We calculated the static permittivity, Young's modulus and longitudinal speed of sound of 7 crystals of space group P4/mmm with PBEsol, using Quantum ESPRESSO, and collected the results in the table below.

```
crystal    static relative permittivity  Young's modulus (GPa)  longitudinal speed of sound (km/s)
Cs2IBr                                8                     13                                 2.1
Rb4HCl3                               9                     22                                 3.1
BaSrTe2                              13                     49                                 3.4
Ba2TeS                               26                     54                                 3.7
Sr2TeS                               19                     66                                 4.2
BaSrF4                                8                     77                                 4.7
Ba2TaAlO6                            37                    287                                 6.6
```

The highest longitudinal speed of sound in the table belongs to Ba2TaAlO6 (6.6 km/s), and the lowest to Cs2IBr (2.1 km/s). The order by longitudinal speed of sound and the order by Young's modulus match exactly for every crystal in the table. The mean longitudinal speed of sound is 4.6 km/s for the group of 4 crystals that contain barium, against 3.1 km/s outside that group.